## Calculated lattice parameter a, elastic constant C13 and effective electron mass of crystals of space group P-6m2

Calculated with PBE+D3(BJ) in SIESTA, the lattice parameter a, elastic constant C13 and effective electron mass of 6 crystals of space group P-6m2 are set out below.

| crystal | a (Å) | C13 (GPa) | electron mass (mₑ) |
|---|---|---|---|
| KPb2PCl2 | 4.14 | 23 | 0.57 |
| Rb3BrCl2 | 4.57 | 11 | 0.41 |
| Cs3BrCl2 | 4.80 | 10 | 0.39 |
| KSr2AsCl2 | 4.33 | 12 | 0.27 |
| KSr2AsBr2 | 4.40 | 12 | 0.24 |
| AlGaIn2O6 | 3.33 | 121 | 0.22 |

The elastic constants C13 and lattice parameters a broadly run in opposite directions: crystals with a higher elastic constant C13 mostly show a smaller lattice parameter a. The highest elastic constant C13 in the table belongs to AlGaIn2O6, at 121 GPa, and the lowest to Cs3BrCl2, at 10 GPa. Taking the 3 crystals that contain bromine separately gives a mean elastic constant C13 of 11 GPa, while the remaining crystals average 52 GPa.